# Table of crystals that contain aluminium with their volume per atom and density

For 9 crystals that contain aluminium, the table gives the volume per atom and density that PBE calculations in VASP 6.6.1 yield. We take the mean atomic mass from the chemical formula. No calculation is needed for it.

| crystal | structure | volume per atom (Å³) | density (g/cm³) | mean atomic mass (u) |
|---|---|---|---|---|
| AlH2 | Cmmm | 8.83 | 1.8 | 9.67 |
| Al5Cl2 | P6/mmm | 20.31 | 2.4 | 29.40 |
| SrAlO4 | Cmmm | 13.21 | 3.7 | 29.77 |
| SrVAlO4 | F-43m | 19.73 | 2.8 | 32.79 |
| Al4Co3Ni | Pmmm | 11.77 | 6.1 | 42.93 |
| Al7Ir | Fm-3m | 15.34 | 5.2 | 47.64 |
| Na2Ta2AlSi | P4mm | 18.51 | 6.9 | 77.16 |
| Ba2Al | antifluorite | 48.58 | 3.4 | 100.55 |
| AlAu | R-3m | 17.55 | 10.6 | 111.98 |

The lowest density belongs to AlH2 (1.8 g/cm³), the highest density to AlAu (10.6 g/cm³). When we move to crystals whose mean atomic mass is higher, the density mostly becomes higher too. Compare Ba2Al with Al4Co3Ni: the mean atomic mass is 100.55 u for Ba2Al and 42.93 u for Al4Co3Ni, while the density is 3.4 g/cm³ and 6.1 g/cm³. So the crystal with the higher mean atomic mass here has the lower density. More room per atom explains the lower density of Ba2Al: each atom occupies 48.58 Å³, against 11.77 Å³ in Al4Co3Ni. This difference exceeds the effect of its heavier atoms.